Band gaps of crystals with the wurtzite structure

For 15 crystals with the wurtzite structure, the band gaps were calculated with r2SCAN, using GPAW. The results are gathered in the table below. The crystal structures were relaxed beforehand with PBEsol, a different method from the one used for these values. We should keep in mind that the mean atomic mass is taken from the formula. It is not a calculated result.

| crystal | mean atomic mass (u) | band gap (eV) |
|---|---|---|
| CuO | 39.8 | 0.00 |
| WC | 97.9 | 0.00 |
| ScTe | 86.3 | 0.00 |
| HgTe | 164.1 | 0.00 |
| GaSb | 95.7 | 0.47 |
| SiSn | 73.4 | 0.47 |
| CuH | 32.3 | 0.80 |
| BSb | 66.3 | 0.97 |
| InP | 72.9 | 1.17 |
| SnC | 65.4 | 1.26 |
| BAs | 42.9 | 1.32 |
| ZnSe | 72.2 | 1.98 |
| AlAs | 51.0 | 2.12 |
| AlP | 29.0 | 2.30 |
| BeO | 12.5 | 8.50 |

There is a tendency in the table for the band gap to be smaller where the mean atomic mass is higher. InP and CuO are one example that goes against this tendency. InP has the higher mean atomic mass (72.9 u against 39.8 u), but its band gap is larger: 1.17 eV against 0.00 eV.